This table gathers calculated values of the change in volume per atom and distance to the site's neighbours for 7 point defects in crystals that contain barium. All of them come from r2SCAN calculations run in GPAW.

| crystal | crystal structure | defect | change in volume (%) | mean distance to neighbours (Å) |
|---|---|---|---|---|
| BaPt5 | P6/mmm | 10% Ag | 1.0 | 2.7460 |
| BaReO3 | cubic perovskite | 25% Bi | 9.6 | 2.2361 |
| Ba2Ge | Pnma | 12.5% Sr | -1.8 | 3.2913 |
| BaPCl | Cc | 25% S, −3% biaxial strain in the (001) plane | 0.5 | 2.0926 |
| Ba2SiTe4 | P2_1/m | La-doped, cell of 28 atoms | -2.0 | 3.3868 |
| Ba2S3 | I4_1md | 25% Y | -7.2 | 2.8178 |
| BaPt | NiAs type | 25% Al | 5.4 | 2.4261 |

Comparing the columns shows that a smaller distance to the site's neighbours mostly accompanies a larger change in volume per atom, even if the pattern has exceptions. The comparison between BaPt with 25% Al and BaPCl with 25% S departs from this pattern, since BaPt with 25% Al has the larger change in volume per atom, 5.4 % against 0.5 %, while its distance to the site's neighbours is larger, 2.4261 Å against 2.0926 Å. Looking at the change in volume per atom column, BaReO3 with 25% Bi stands at the top with 9.6 %, whereas Ba2S3 with 25% Y, at -7.2 %, has the smallest change in volume per atom of the table.